Table of volume per atom and net spin moment per atom for crystals of space group P-1

This table gives volume per atom and net spin moment per atom for 21 crystals of space group P-1. Calculations done in VASP at the PBE+U level.

```
crystal	volume per atom (Å³)	net moment per atom (μB)
Li6V7O14	9.75	0.04
Na4CrFe3O8	10.92	0.12
V4Cr2Co3O18	11.23	0.18
Mn3FeCu3O8	11.29	0.01
Sr2VSO6	11.75	0.00
Zn7FeGe4O16	11.99	0.14
Na4VTeO6	12.33	0.00
NaLiCrF5	12.72	0.38
LiMnCu2F7	12.76	0.00
MgTiCrO5	12.82	0.25
Sr2HfVO6	12.94	0.00
Sr2Zn5Fe2F18	13.28	0.30
K5Cr8O16	13.65	0.72
SrCo2P2O8	14.13	0.23
Mn3Tl2O7	15.13	0.75
RbNa2V3O9	16.30	0.00
K4CoGe2O7	18.96	0.21
Cs4MnGe2O7	23.65	0.36
Cs6FeGe2O8	24.19	0.23
Cs2Fe2Ru2O7	24.24	0.00
Gd2Br3N	29.08	0.00
```

Checked net spin moment per atom against volume per atom. No clear relation in this set. Of these crystals, 6 contain vanadium. Their net spin moments per atom average 0.04 μB, against 0.25 μB for the others. These calculations do not show whether all of these crystals can be made. Some exist only on paper.